Calculated bulk modulus and volume per atom of crystals of space group Cm that contain copper

Calculations with EAM in LAMMPS gave the bulk modulus and volume per atom of 8 crystals of space group Cm that contain copper. The table shows the results. The column for mean atomic mass does not come from the calculations. It is taken from the formula.

| crystal | bulk modulus (GPa) | mean atomic mass (u) | volume per atom (Å³) |
|---|---|---|---|
| CoNi4Cu | 157.53 | 59.5 | 11.2 |
| Co2Ni3Cu2 | 156.94 | 60.1 | 11.2 |
| Co3NiCu2 | 152.80 | 60.4 | 11.3 |
| Ni5Cu | 152.12 | 59.5 | 11.2 |
| CoNiCu | 146.51 | 60.4 | 11.3 |
| NiCuAgPd | 138.92 | 84.1 | 14.0 |
| Co4NiCu5 | 135.79 | 61.2 | 11.5 |
| Cu3Ag2Pt | 132.15 | 100.2 | 14.2 |

In most cases, a higher bulk modulus comes with a smaller volume per atom. Co3NiCu2 and Ni5Cu break the pattern. The bulk modulus is 152.80 GPa for Co3NiCu2 and 152.12 GPa for Ni5Cu. The volume per atom is 11.3 Å³ for Co3NiCu2 and 11.2 Å³ for Ni5Cu, so that of Co3NiCu2 is larger. Of all crystals here, CoNi4Cu has the highest bulk modulus, with 157.53 GPa. At the other end is Cu3Ag2Pt, with 132.15 GPa.